This table covers 10 films that contain aluminium. Their band gap and surface energy were calculated in VASP 6.6.1 at the PBE level.

| crystal | crystal structure | film | band gap (eV) | surface energy (J/m²) |
|---|---|---|---|---|
| Sc2AlAs3(001) | Immm | 11.5 Å | 0.000 | 1.040 |
| Al2Cu(110) | Immm | 6.8 Å | 0.000 | 0.709 |
| Al4Ni(001) | I4/m | 7.7 Å | 0.000 | 0.850 |
| LiAl2Ni(110) | Heusler | 4.2 Å | 0.000 | 1.091 |
| AlCu(11-20) | R-3m | 5.6 Å | 0.000 | 1.127 |
| Al5GaSb6(010) | Cm | 19.8 Å | 0.699 | 0.566 |
| ScAlGaN3(11-20) | P3m1 | 6.1 Å | 0.821 | 1.993 |
| AlIn4As5(010) | Cm | 8.6 Å | 0.958 | 0.469 |
| Al2GaInN4(010) | Cm | 6.5 Å | 1.552 | 1.618 |
| AlGaO3(0001) | R-3 | 13.4 Å | 3.531 | 0.924 |

In this set, the surface energy is highest for ScAlGaN3(11-20) (1.993 J/m²) and lowest for AlIn4As5(010) (0.469 J/m²). No clear link between surface energy and band gap appears in these data.